**Comparison of films that contain sulfur by calculated electron affinity and minimum direct gap**

The table reports electron affinity and minimum direct gap for 8 films that contain sulfur. These values were not measured but calculated, with r2SCAN+SOC in the unnamed code. Prior to these calculations, the structures were relaxed with r2SCAN.

\begin{tabular}{lrrrr}
\hline
crystal & crystal structure & film & electron affinity (eV) & minimum direct gap (eV) \\
\hline
LaHS(100) & P4/nmm & 8.1 Å & 2.68 & 1.7 \\
InCdSbS(11-20) & R3m & 8.8 Å & 3.82 & 1.5 \\
CuSiAsS(11-20) & R3m & 3.8 Å & 4.03 & 1.5 \\
CuAsS(100) & Pnma & 16.9 Å & 4.21 & 0.3 \\
HgGeS(11-20) & P3m1 & 10.7 Å & 4.25 & 1.3 \\
Ag2S(100) & P4\_32\_12 & 4.5 Å & 4.30 & 0.8 \\
InBiS2(010) & P2\_1/m & 11.1 Å & 4.74 & 0.7 \\
Cu2GeS3(100) & Imm2 & 7.5 Å & 4.96 & 0.3 \\
\hline
\end{tabular}

In most cases, the minimum direct gap is smaller where the electron affinity is larger. One deviation is seen for Ag2S(100) compared with CuAsS(100): the electron affinity is larger for Ag2S(100) (4.30 eV) than for CuAsS(100) (4.21 eV), whereas the minimum direct gap of Ag2S(100) (0.8 eV) is larger than that of CuAsS(100) (0.3 eV).

When the table is divided into the 3 crystals that contain copper and the others, mean minimum direct gaps of 0.7 eV and 1.2 eV are found, respectively. Despite almost equal electron affinities, 4.21 eV for CuAsS(100) and 4.25 eV for HgGeS(11-20), the two differ markedly in minimum direct gap: 0.3 eV against 1.3 eV.